**Comparing maximum atomic spin moment and gap between filled and empty levels in point defects in crystals that contain manganese**

What the table holds is the maximum atomic spin moment and gap between filled and empty levels of 9 point defects in crystals that contain manganese, and every value comes from an LDA calculation run in SIESTA 5.4.2. Before any of these calculations, the crystal structures had been relaxed with PBE, which is another method.

```
crystal,crystal structure,defect,max. spin moment of an atom (μB),gap between filled and empty levels (eV)
CaMnBiAs,I4/mmm,"Ni-doped, +3% biaxial strain in the (001) plane, cell of 40 atoms",3.5,0.00
MnP4,P-1,16.7% Fe,0.6,0.13
Sc2MnSe4,I4_1/amd,"Zn-doped, cell of 28 atoms",4.3,0.25
Mg3MnTe4,P-4m2,"Te vacancy (next to 4 Mg), cell of 31 atoms",4.4,1.06
MnZnS2,Cm,"Mg-doped, cell of 32 atoms",4.3,1.06
MnSe,rock salt,"Ni-doped, cell of 28 atoms",4.2,0.18
Mn2TeSe,Cm,"Te vacancy, cell of 31 atoms",4.3,0.66
MnBi2Te4,–,"Ge-doped, sheet, cell of 28 atoms",4.3,0.79
MnS,R-3m,"Fe-doped, cell of 28 atoms",4.1,0.00
```

Here's one grouping: 3 crystals that contain tellurium, with a mean gap between filled and empty levels of 0.84 eV, and the others, with a mean of 0.27 eV. As a rough rule in this table, a larger maximum atomic spin moment goes along with a larger gap between filled and empty levels, with some exceptions. Take Fe-doped MnS and MnP4 with 16.7% Fe, though. The maximum atomic spin moment of Fe-doped MnS is larger, 4.1 μB to 0.6 μB, but its gap between filled and empty levels, at 0.00 eV, is smaller than the 0.13 eV of MnP4 with 16.7% Fe.